# Calculated values of mean nearest-neighbour distance, formation energy and band gap across crystals of space group I-4

For 14 crystals of space group I-4, we calculated the mean nearest-neighbour distance, formation energy and band gap with LDA, using ABINIT 10.8.3, and the results are collected in the table below.

| crystal | mean nearest-neighbour distance (Å) | formation energy (eV/atom) | band gap (eV) |
|---|---|---|---|
| Zr2SiGeO8 | 1.7726 | -3.24 | 4.190 |
| CaMo2PbO8 | 1.8872 | -2.46 | 2.424 |
| SrMo2PbO8 | 1.8963 | -2.47 | 2.713 |
| SrW2PbO8 | 1.9041 | -2.60 | 3.333 |
| Ba2WMoO8 | 1.9215 | -2.89 | 4.126 |
| Al2CdS4 | 2.2803 | -1.07 | 2.897 |
| AlGaCdS4 | 2.2845 | -0.93 | 2.409 |
| Ga2CdS4 | 2.2985 | -0.78 | 2.154 |
| ZnAl2Se4 | 2.3913 | -0.81 | 2.208 |
| ZnAlInSe4 | 2.4240 | -0.68 | 1.405 |
| ZnIn2Se4 | 2.4734 | -0.55 | 0.849 |
| AlInCu2Te4 | 2.5660 | -0.25 | 0.537 |
| ZnGaInTe4 | 2.6414 | -0.32 | 0.893 |
| ZnIn2Te4 | 2.6655 | -0.32 | 0.825 |

The largest mean nearest-neighbour distance in the table belongs to ZnIn2Te4 (2.6655 Å), and the smallest belongs to Zr2SiGeO8 (1.7726 Å). There is a broad tendency for the formation energy to be higher in crystals whose mean nearest-neighbour distance is larger. An exception is Ba2WMoO8: its mean nearest-neighbour distance is larger than that of CaMo2PbO8 (1.9215 Å against 1.8872 Å), yet its formation energy is lower (-2.89 eV/atom against -2.46 eV/atom).